## Crystals of four elements compared by band gaps

For 11 crystals of four elements, the band gaps were calculated with PBE, using ABINIT. The results are collected in the table that follows. The geometries were not optimised in these calculations but taken from an earlier relaxation with PBEsol. No calculation was needed for the mean atomic mass, which is fixed by the composition of each crystal.

| crystal | mean atomic mass (u) | band gap (eV) |
|---|---|---|
| MgCd2HgTe4 (I-4) | 120.0 | 0.8 |
| AlAg2Pt2As (P4mm) | 118.0 | 0.0 |
| AlIn3As2P2 (Cm) | 72.9 | 0.6 |
| GaInAsP (Pm) | 72.6 | 0.4 |
| TiTaSi2Ge2 (F222) | 71.7 | 0.0 |
| K2VAgSe4 (Fddd) | 69.1 | 1.0 |
| Ba2ScTaO6 (P4/mmm) | 59.7 | 1.2 |
| Y2ScInN4 (R3m) | 49.2 | 0.9 |
| Al4SbAsP2 (Cm) | 45.8 | 0.8 |
| Li2TaNbO6 (P4/mmm) | 38.4 | 1.7 |
| ScAlCu2O4 (P2/m) | 32.9 | 2.0 |

Crystals with a higher mean atomic mass tend, on the whole, to have a smaller band gap. The trend fails for MgCd2HgTe4 against TiTaSi2Ge2: MgCd2HgTe4 leads in mean atomic mass (120.0 u against 71.7 u), but its band gap is larger (0.8 eV against 0.0 eV). The band gaps given by PBE generally fall below the measured ones.